Computed longitudinal speed of sound, bulk modulus and transverse speed of sound of crystals of three elements

The calculations covered 7 crystals of three elements. They were done in the unnamed code with r2SCAN+D4. The table records the longitudinal speed of sound, bulk modulus and transverse speed of sound for each.

| crystal | structure | longitudinal speed of sound (km/s) | bulk modulus (GPa) | transverse speed of sound (km/s) |
|---|---|---|---|---|
| Na3SI | Pm-3m | 3.86 | 21.2 | 2.2 |
| MgHg3S4 | P3m1 | 3.58 | 60.2 | 1.6 |
| CsS2O6 | R-3m | 7.49 | 150.6 | 4.4 |
| Al4AsP3 | Amm2 | 7.53 | 88.5 | 4.3 |
| K4Br3Cl | Im-3m | 3.44 | 20.4 | 1.9 |
| NaInS2 | R-3m | 4.99 | 54.8 | 2.9 |
| GaAlP2 | Pmn2_1 | 7.10 | 91.4 | 4.1 |

The bulk modulus ranged from 20.4 GPa for K4Br3Cl to 150.6 GPa for CsS2O6. Bulk modulus and longitudinal speed of sound tended to rise together. A higher bulk modulus usually came with a higher longitudinal speed of sound. MgHg3S4 went against this. Its bulk modulus was higher than that of Na3SI (60.2 GPa against 21.2 GPa). Yet its longitudinal speed of sound was lower: 3.58 km/s against 3.86 km/s.